Calculations with LDA in the unnamed code were carried out for 11 crystals that contain arsenic, and the resulting shear modulus and longitudinal speed of sound are tabulated below.

```
crystal,structure,shear modulus (GPa),longitudinal speed of sound (km/s)
In4SbAs3,P-43m,25.24,3.932
InAs,wurtzite,27.36,4.092
GaNiAs,half-Heusler,36.54,4.873
AlAs,wurtzite,39.79,5.820
BaBiAsO6,P312,40.94,4.925
PdAs2,C2/c,46.37,4.588
Pd2As3P,P1,50.21,4.885
Ga2AsP,P3m1,50.61,5.516
Ga2AsP,R3m,50.64,5.518
PdAsP,Cc,55.16,5.244
Pd2AsP3,P1,59.94,5.647
```

The highest shear modulus in the table is found for Pd2AsP3 (59.94 GPa), the lowest for In4SbAs3 (25.24 GPa). Crystals with a higher shear modulus tend to have a higher longitudinal speed of sound as well. An exception is PdAsP: its shear modulus is higher than that of AlAs (55.16 GPa against 39.79 GPa), yet its longitudinal speed of sound is lower (5.244 km/s against 5.820 km/s). Averaged over the 5 crystals that contain phosphorus, the shear modulus is 53.31 GPa. Over the other crystals it is 36.04 GPa.